Here we look at 11 crystals of three elements. For each one the table gives Poisson's ratio, elastic constant C44 and volume per atom, calculated with PET-OMat-S using UPET.

\begin{tabular}{lrrr}
\hline
crystal & Poisson's ratio & C44 (GPa) & volume per atom (Å³) \\
\hline
Hf3SiN4 (Pm-3m) & 0.316 & 56.80 & 11.53 \\
HfWN2 (P-6) & 0.274 & 162.57 & 11.75 \\
Al2Cu5Ag (R-3m) & 0.386 & 31.38 & 13.22 \\
ReMoO6 (P4/mbm) & 0.210 & 65.49 & 13.73 \\
TiCoAs (half-Heusler) & 0.278 & 84.88 & 14.70 \\
MnPtP (half-Heusler) & 0.421 & 26.29 & 16.72 \\
Sn2PbC3 (P3m1) & 0.210 & 65.33 & 17.24 \\
GaAlAs2 (P-4m2) & 0.240 & 50.45 & 23.68 \\
LiAg3Cl4 (P-43m) & 0.421 & 6.94 & 25.84 \\
LiCeBi (half-Heusler) & 0.298 & 18.23 & 27.13 \\
Pb5Te4S (I4/mmm) & 0.287 & 10.85 & 33.85 \\
\hline
\end{tabular}

Compare HfWN2 with TiCoAs. With a Poisson's ratio of 0.274 and 0.278, the two are close. With an elastic constant C44 of 162.57 GPa and 84.88 GPa, they are not. For most crystals here, the Poisson's ratio and the elastic constant C44 change in opposite directions. A higher Poisson's ratio usually comes with a lower elastic constant C44. Al2Cu5Ag and Pb5Te4S go against this tendency. Al2Cu5Ag has the higher Poisson's ratio of the two (0.386 and 0.287), but its elastic constant C44 of 31.38 GPa is higher than that of Pb5Te4S, which is 10.85 GPa. A further exception comes from HfWN2 and Sn2PbC3. Here HfWN2 has a higher Poisson's ratio of 0.274, while Sn2PbC3 has 0.210. Even so, the elastic constant C44 of HfWN2 is higher: 162.57 GPa against 65.33 GPa.